Calculated effective electron mass, minimum direct gap and effective hole mass of crystals of three elements

The table lists the effective electron mass, minimum direct gap and effective hole mass of 7 crystals of three elements, as calculated with r2SCAN in GPAW. Prior to these calculations, the structures were relaxed with PBEsol.

```
crystal,structure,electron mass (mₑ),minimum direct gap (eV),hole mass (mₑ)
CaY2Se4,spinel,0.49,2.549,0.739
ScGaN2,P3m1,0.23,2.807,2.528
Ga5In3N8,Pm,0.13,1.221,0.346
AlInS3,P6_3/mmc,0.19,1.829,0.880
LaPS4,I-4,0.47,2.367,0.873
Ca4Te3Se,Pm-3m,0.35,1.976,0.352
Li5BiO,F-43m,0.08,0.603,0.188
```

With 2.528 mₑ, the effective hole mass of ScGaN2 is the largest in the table. That of Li5BiO, 0.188 mₑ, is the smallest. As a rule, crystals whose minimum direct gap is larger also have a larger effective hole mass. An exception is formed by CaY2Se4 and AlInS3: CaY2Se4 has the larger minimum direct gap (2.549 eV against 1.829 eV), yet its effective hole mass is smaller (0.739 mₑ against 0.880 mₑ).